**Crystals of three elements: volume per atom, density and formation energy**

For 7 crystals of three elements I give here the volume per atom, density and formation energy. The values come from my own calculations with MACE-MPA-0+D3(BJ), run in MACE. Of the quantities listed, only the mean atomic mass is not a calculated value, because it is given by the formula.

| crystal | structure | mean atomic mass (u) | volume per atom (Å³) | density (g/cm³) | formation energy (eV/atom) |
|---|---|---|---|---|---|
| Cd3Se2S | Cmc2_1 | 87.9 | 27.7 | 5.271 | -0.61 |
| MgCdSe2 | R3m | 73.7 | 27.5 | 4.452 | -0.91 |
| InAgS2 | P-4m2 | 71.7 | 24.3 | 4.902 | -0.47 |
| Sr2SnO4 | I4/mmm | 51.1 | 15.0 | 5.666 | -2.66 |
| HfTi3O8 | Immm | 37.5 | 11.0 | 5.665 | -3.34 |
| B6P5N | P31m | 19.5 | 10.8 | 2.984 | -0.37 |
| HfSn2O6 | I4/mmm | 56.9 | 10.8 | 8.725 | -2.40 |

- The highest formation energy in the table belongs to B6P5N (-0.37 eV/atom), the lowest to HfTi3O8 (-3.34 eV/atom).
- A higher density mostly goes with a lower formation energy in this table.
- HfSn2O6 has a higher density than HfTi3O8 (8.725 g/cm³ against 5.665 g/cm³), yet its formation energy is higher: -2.40 eV/atom against -3.34 eV/atom.
- A mean formation energy of -2.80 eV/atom for the 3 crystals that contain oxygen stands against a mean of -0.59 eV/atom for all others.